In this round I calculated volumes per atom for 14 crystals of space group P3m1 that contain arsenic using VASP with rev-vdW-DF2, and I list the values here. I list the mean atomic mass for reference. It comes from the chemical formula, not from the calculations.

```json
[
  {"crystal": "As4IN", "mean atomic mass (u)": 73.43, "volume per atom (Å³)": 21.379},
  {"crystal": "Ga2InB3As6", "mean atomic mass (u)": 61.35, "volume per atom (Å³)": 17.413},
  {"crystal": "Sr3As4P2Cl4", "mean atomic mass (u)": 58.95, "volume per atom (Å³)": 25.386},
  {"crystal": "As4SeS", "mean atomic mass (u)": 68.45, "volume per atom (Å³)": 21.454},
  {"crystal": "Ca3As4P2Cl4", "mean atomic mass (u)": 47.97, "volume per atom (Å³)": 23.729},
  {"crystal": "CdSiAsCl", "mean atomic mass (u)": 62.72, "volume per atom (Å³)": 25.610},
  {"crystal": "Ge2SbAsTe5", "mean atomic mass (u)": 108.88, "volume per atom (Å³)": 28.843},
  {"crystal": "GaB5AsN5", "mean atomic mass (u)": 22.39, "volume per atom (Å³)": 9.534},
  {"crystal": "CdSiAsF", "mean atomic mass (u)": 58.60, "volume per atom (Å³)": 20.493},
  {"crystal": "Al3Sb2As3N4", "mean atomic mass (u)": 50.44, "volume per atom (Å³)": 16.289},
  {"crystal": "CdSiAsBr", "mean atomic mass (u)": 73.83, "volume per atom (Å³)": 27.637},
  {"crystal": "GeAs2Se5C", "mean atomic mass (u)": 69.93, "volume per atom (Å³)": 20.597},
  {"crystal": "SiAs2Se5C", "mean atomic mass (u)": 64.98, "volume per atom (Å³)": 20.077},
  {"crystal": "CdSiAsI", "mean atomic mass (u)": 85.58, "volume per atom (Å³)": 31.394}
]
```

Among these results, GaB5AsN5 has the smallest volume per atom (9.534 Å³) and CdSiAsI the largest volume per atom (31.394 Å³). As far as I can see, the mean atomic mass tends to follow the volume per atom: where the volume per atom is larger, the mean atomic mass is usually higher too. I note an exception in Ca3As4P2Cl4 compared with SiAs2Se5C: its volume per atom is larger (23.729 Å³ versus 20.077 Å³), while its mean atomic mass is lower (47.97 u versus 64.98 u). I split the table: the mean volume per atom is 15.734 Å³ for the 3 crystals that contain nitrogen and 23.876 Å³ for the remaining ones. The volume per atom grows steadily along CdSiAsF 20.493 Å³, CdSiAsCl 25.610 Å³, CdSiAsBr 27.637 Å³, CdSiAsI 31.394 Å³, where one element is replaced by the next one down its group.